This table collects calculated ionisation energy, band gap and electron affinity for 8 films that contain oxygen. The calculations used HSE06@PBE and were carried out in GPAW. The crystal structures were relaxed with PBEsol before these calculations.

```
crystal	crystal structure	film	ionisation energy (eV)	band gap (eV)	electron affinity (eV)
MgZnO2(110)	P4/mmm	8.5 Å	5.87	2.98	2.9
CaO(001)	rock salt	9.6 Å	5.30	4.29	1.0
MgO2(11-20)	R-3m	6.3 Å	6.16	4.42	1.7
AlGaO3(10-11)	R-3	8.1 Å	8.62	4.59	4.0
TaNbO5(010)	P2_1/m	3.8 Å	7.93	4.67	3.3
MgSiO3(001)	C2/c	7.4 Å	7.27	4.86	2.4
GeO2(100)	P4_12_12	9.9 Å	9.68	5.11	4.6
BeO(110)	P4_2/mnm	14.7 Å	8.54	7.16	1.4
```

GeO2(100) shows the largest electron affinity in the table (4.6 eV). The smallest electron affinity belongs to CaO(001) (1.0 eV). Ranked by ionisation energy, the crystals largely follow the same ranking in electron affinity, but the match is not exact. Compare BeO(110) and MgZnO2(110): the ionisation energy is 8.54 eV for BeO(110) and 5.87 eV for MgZnO2(110), so BeO(110) has the higher ionisation energy. Its electron affinity is nevertheless smaller, at 1.4 eV against 2.9 eV.